This table contains calculated values of mean nearest-neighbour distance and band gap for 13 crystals of space group P3m1 that contain nitrogen. The calculations used LDA and were carried out in GPAW.

| crystal | mean nearest-neighbour distance (Å) | band gap (eV) |
|---|---|---|
| GaH2N | 1.318 | 3.44 |
| ScGaN2 | 1.985 | 2.28 |
| ScGa2N3 | 1.974 | 2.22 |
| ZrZnN2 | 1.997 | 2.08 |
| InH2N | 1.390 | 1.91 |
| GaBPN | 1.763 | 0.51 |
| AlGaSbN | 2.101 | 0.00 |
| InBAsN | 2.104 | 0.00 |
| NbVCN | 2.087 | 0.00 |
| AlInSbN | 2.137 | 0.00 |
| Ga2PN | 2.070 | 0.00 |
| In2PN | 2.241 | 0.00 |
| TaNbN2 | 1.952 | 0.00 |

Of all entries, In2PN has the largest mean nearest-neighbour distance, 2.241 Å, and GaH2N the smallest, 1.318 Å. In general, where the band gap is larger, the mean nearest-neighbour distance is smaller. The tendency does not hold for ScGaN2 compared with InH2N. Although the band gap of ScGaN2 is larger (2.28 eV against 1.91 eV), its mean nearest-neighbour distance, 1.985 Å, is larger than the 1.390 Å of InH2N. Another exception occurs for ZrZnN2 relative to TaNbN2. Band gap: 2.08 eV for ZrZnN2, 0.00 eV for TaNbN2, so the band gap of ZrZnN2 is larger. Mean nearest-neighbour distance: 1.997 Å for ZrZnN2, 1.952 Å for TaNbN2, so the mean nearest-neighbour distance of ZrZnN2 is larger. Measured band gaps are usually larger than those calculated with LDA.